Data for crystals of space group P-4: effective electron mass and lattice parameter a

In the table below, 6 crystals of space group P-4 are listed together with their effective electron mass and lattice parameter a, which were calculated with PBEsol using the unnamed plane-wave code.

| crystal | electron mass (mₑ) | a (Å) |
|---|---|---|
| ScGaN2O8 | 2.6 | 4.685 |
| ScGaP2O8 | 0.7 | 5.171 |
| ScGaAs2O8 | 0.8 | 5.313 |
| SrCa3Ti2Pb2O12 | 0.4 | 5.568 |
| Sr3CaTi2Pb2O12 | 0.4 | 5.622 |
| MgSiSbAs | 0.5 | 6.208 |

A larger effective electron mass tends to go with a smaller lattice parameter a in this table. This does not hold for MgSiSbAs and SrCa3Ti2Pb2O12. The effective electron mass of MgSiSbAs is larger (0.5 mₑ against 0.4 mₑ), but its lattice parameter a is larger (6.208 Å against 5.568 Å). Along ScGaN2O8 4.685 Å, ScGaP2O8 5.171 Å, ScGaAs2O8 5.313 Å, where only one element moves down its group, each step is accompanied by a rise in the lattice parameter a. The 3 crystals that contain gallium have a mean lattice parameter a of 5.056 Å, the others one of 5.799 Å. The lattice parameter a ranges from 4.685 Å for ScGaN2O8 to 6.208 Å for MgSiSbAs.